For 9 crystals that contain tin, the longitudinal speed of sound, Poisson's ratio, maximum zone-centre phonon frequency without LO shift and mean nearest-neighbour distance were calculated with PBEsol. The calculations were run in VASP 6.6.1, and the results are collected in the table below.

```
crystal,longitudinal speed of sound (km/s),Poisson's ratio,"max. phonon at Γ, no LO shift (cm⁻¹)",mean nearest-neighbour distance (Å)
Si5SnN8 (R-3m),10.7,0.193,903.7,1.84
GeSnS2 (Pm),4.0,0.257,268.2,2.49
CaSnB2O6 (R-3),7.0,0.290,1222.1,1.55
NiSn (P6/mmm),4.8,0.313,255.3,2.61
CaSnPbCl6 (P312),3.5,0.360,234.2,2.77
MgSnN2 (R-3m),7.3,0.206,585.2,2.23
CePdSn (half-Heusler),4.1,0.336,145.3,2.87
ZnNiSn2 (P-3m1),4.2,0.303,234.8,2.55
GeSnO3 (cubic perovskite),6.6,0.303,757.9,2.17
```

Where the Poisson's ratio is higher, the mean nearest-neighbour distance is mostly larger too. CaSnB2O6 and MgSnN2 run against this tendency. CaSnB2O6 has the higher Poisson's ratio (0.290 against 0.206), yet its mean nearest-neighbour distance is smaller (1.55 Å against 2.23 Å).